I ran PBE calculations in VASP 6.6.1 for 9 crystals of space group P6_3/mmc, and the table below gives the density and volume per atom that came out of them. I included the mean atomic mass, though it comes from the formula alone and not from the calculations.

| crystal | mean atomic mass (u) | density (g/cm³) | volume per atom (Å³) |
|---|---|---|---|
| Pb | 207.20 | 10.8 | 31.90 |
| Sb3Se | 111.06 | 6.9 | 26.66 |
| Pr2B | 97.54 | 6.9 | 23.40 |
| KY3 | 76.45 | 3.3 | 38.73 |
| CaCrSe3 | 65.80 | 4.8 | 22.96 |
| Ge2H | 48.76 | 5.1 | 15.84 |
| Ti2AlC | 33.68 | 4.0 | 13.98 |
| Si3C | 24.07 | 3.2 | 12.62 |
| BeH | 5.01 | 1.4 | 6.15 |

KY3 comes out with the largest volume per atom in the table (38.73 Å³), and BeH with the smallest volume per atom (6.15 Å³). The mean atomic mass follows the volume per atom fairly well, in the sense that crystals whose volume per atom is larger mostly have a higher mean atomic mass too. Not every pair fits, though. KY3 has a volume per atom of 38.73 Å³ and Sb3Se one of 26.66 Å³, so KY3 is the one with the larger volume per atom, and still its mean atomic mass of 76.45 u is lower than the 111.06 u of Sb3Se.